Crystals that contain sulfur and their transverse speed of sound, longitudinal speed of sound and density

The transverse speed of sound, longitudinal speed of sound and density in this table came from LDA calculations run in GPAW, one for each of the 12 crystals that contain sulfur.

| crystal | transverse speed of sound (km/s) | longitudinal speed of sound (km/s) | density (g/cm³) |
|---|---|---|---|
| MgS (zinc blende) | 2.964 | 6.368 | 2.14 |
| MgS (wurtzite) | 2.915 | 6.335 | 2.14 |
| AlGa2InS6 (R3) | 2.899 | 5.881 | 4.30 |
| ZnS (wurtzite) | 2.915 | 5.584 | 4.38 |
| Mg2CdS3 (I-4m2) | 2.417 | 5.284 | 3.17 |
| BeGaAgS3 (P-1) | 2.275 | 4.690 | 4.16 |
| SnS (rock salt) | 2.555 | 4.565 | 5.48 |
| CaMoS4 (I4_1/a) | 2.060 | 4.556 | 3.29 |
| MgCd2Te2S (I-4m2) | 1.691 | 3.688 | 5.08 |
| CsBiS2 (R-3m) | 2.038 | 3.651 | 5.87 |
| PbS (NiAs type) | 1.859 | 3.530 | 7.90 |
| NbAg3S4 (P-43m) | 1.875 | 3.514 | 4.56 |

When we lined up longitudinal speed of sound against transverse speed of sound, the crystals with a higher longitudinal speed of sound mostly had a higher transverse speed of sound too, though not in every case. An exception we marked was MgCd2Te2S. Its longitudinal speed of sound of 3.688 km/s was higher than the 3.514 km/s of NbAg3S4, but its transverse speed of sound of 1.691 km/s came out lower than the 1.875 km/s of NbAg3S4.

With LDA, volumes tend to come out a little smaller than measured, which makes densities a little too high.